## Calculated change in volume per atom, substitution energy and distance to the site's neighbours of point defects in crystals that contain antimony

This table gives change in volume per atom, substitution energy and distance to the site's neighbours for 15 point defects in crystals that contain antimony. None of these values are measured. They come from PET-OMat-S calculations carried out in UPET 0.3.1.

\begin{tabular}{lrrrrr}
\hline
crystal & crystal structure & defect & change in volume (\%) & substitution energy (eV) & mean distance to neighbours (Å) \\
\hline
InSb & Cmcm & Sn-doped, cell of 24 atoms & -0.357 & 0.13 & 3.140 \\
Mg4AlSb & R-3m & Li-doped, cell of 24 atoms & -0.629 & -0.16 & 3.095 \\
TiSb2 & I4/mcm & Zr-doped, cell of 24 atoms & 1.431 & -0.28 & 2.995 \\
AlGa5Sb6 & Cm & In-doped, cell of 24 atoms & 1.700 & 0.18 & 2.813 \\
InAlSb2 & R3m & Hg-doped, cell of 28 atoms & -0.289 & 0.66 & 2.807 \\
Sb & R-3m & Ni-doped, cell of 32 atoms & -4.164 & 1.00 & 2.768 \\
Al2In4SbAs5 & Cm & Sn-doped, cell of 24 atoms & 2.761 & 0.78 & 2.733 \\
AlSb & wurtzite & Ge-doped, cell of 36 atoms & 0.287 & 0.84 & 2.731 \\
AuSb2 & Pa-3 & As-doped, cell of 24 atoms & -1.136 & 0.24 & 2.700 \\
Ga4CdSb4Se & R3m & Sn-doped, cell of 30 atoms & 0.051 & 0.55 & 2.651 \\
Ga3SbAs2 & P3m1 & Se-doped, cell of 24 atoms & -0.855 & -0.66 & 2.616 \\
Ag3SbS3 & R3c & Sn-doped, cell of 42 atoms & -0.658 & 0.01 & 2.588 \\
CuSbS2 & Pnma & W-doped, cell of 32 atoms & -0.023 & 2.16 & 2.378 \\
CoSbS & P2\_13 & N-doped, cell of 24 atoms & -2.560 & 2.74 & 2.216 \\
Sb2O5 & C2/c & Ti-doped, cell of 28 atoms & -0.194 & -3.80 & 2.021 \\
\hline
\end{tabular}

N-doped CoSbS has the highest substitution energy in the table (2.74 eV), and Ti-doped Sb2O5 the lowest (-3.80 eV). The substitution energy and the distance to the site's neighbours do not appear to be related in any clear way for these crystals. Of the crystals in the table, 3 contain sulfur. Their mean substitution energy is 1.64 eV, while the others average -0.04 eV. The defects are neutral, and their energies are for atoms exchanged with the pure elements.